# Sheets that contain chlorine and their calculated energy above the bulk, mean nearest-neighbour distance and minimum direct gap

Gathered in the table are 9 sheets that contain chlorine, together with their energy above the bulk, mean nearest-neighbour distance and minimum direct gap as calculated with VASP 6.6.1 using PBE+D3(BJ).

| crystal | form | energy above the bulk (J/m²) | mean nearest-neighbour distance (Å) | minimum direct gap (eV) |
|---|---|---|---|---|
| GaTeCl | 2 layers | 0.27 | 2.3507 | 2.255 |
| Cd3HgBr3Cl5 | 2 layers | 0.20 | 2.6992 | 2.549 |
| ZrPCl | single layer | 0.35 | 2.5821 | 2.069 |
| ScCl3 | single layer | 0.18 | 2.4945 | 3.849 |
| AlCl3 | single layer | 0.18 | 2.3323 | 5.548 |
| CdBiClO2 | single layer | 0.80 | 2.2333 | 3.209 |
| Hf2BrN2Cl | single layer | 0.30 | 2.3446 | 2.471 |
| BeCl2 | 4 layers | 0.23 | 2.2489 | 6.255 |
| Ga4N3Cl3 | 2 layers | 0.26 | 1.9690 | 1.609 |

Knowing the mean nearest-neighbour distance of a crystal in this set says little about its energy above the bulk, since the two vary without any evident pattern. Although the mean nearest-neighbour distances of CdBiClO2 (2.2333 Å) and BeCl2 (2.2489 Å) are almost equal, their energies above the bulk differ markedly, at 0.80 J/m² and 0.23 J/m².